# Poisson's ratio, Young's modulus and density of crystals that contain ruthenium

Below are 14 crystals that contain ruthenium. For each one the table gives the Poisson's ratio, Young's modulus and density, as calculated with PET-OMat-S in UPET 0.3.1.

```
crystal	structure	Poisson's ratio	Young's modulus (GPa)	density (g/cm³)
CoRuSi2	P2_1	0.30	245.61	7.397
Fe7Ru	P-6m2	0.10	267.29	9.463
Na2CoRuO4	C2/m	0.31	109.01	5.063
Ru3OsAs8	C2/m	0.23	249.84	8.768
HfRu	CsCl type	0.28	253.18	13.619
Al3NiIrRu	P3m1	0.30	232.29	9.130
Al4NiIr2Ru	Pmmm	0.26	289.55	10.216
AgRhRu2	P3m1	0.30	240.00	11.597
CoPtRuSi6	P-3m1	0.39	104.42	6.540
Al8Pt3Ru5	Pm-3m	0.25	290.51	9.867
PtRu4	I4/mmm	0.27	369.41	14.019
Co2NiRuSi8	P4/mmm	0.35	150.05	5.105
Li3Ni3RuO8	R-3m	0.28	115.03	4.761
NbRu3	Cu3Au type	0.30	298.52	11.084
```

For density, the extremes are PtRu4 (14.019 g/cm³), with the highest value, and Li3Ni3RuO8 (4.761 g/cm³), with the lowest value. In most cases, the crystals with a higher density also show a higher Young's modulus. Exceptions exist. For AgRhRu2, the density is 11.597 g/cm³ and the Young's modulus 240.00 GPa, for Fe7Ru they are 9.463 g/cm³ and 267.29 GPa, so the density of AgRhRu2 is higher while its Young's modulus is lower. A mean density of 6.026 g/cm³ applies to the 4 crystals that contain cobalt, against 10.252 g/cm³ for all other entries.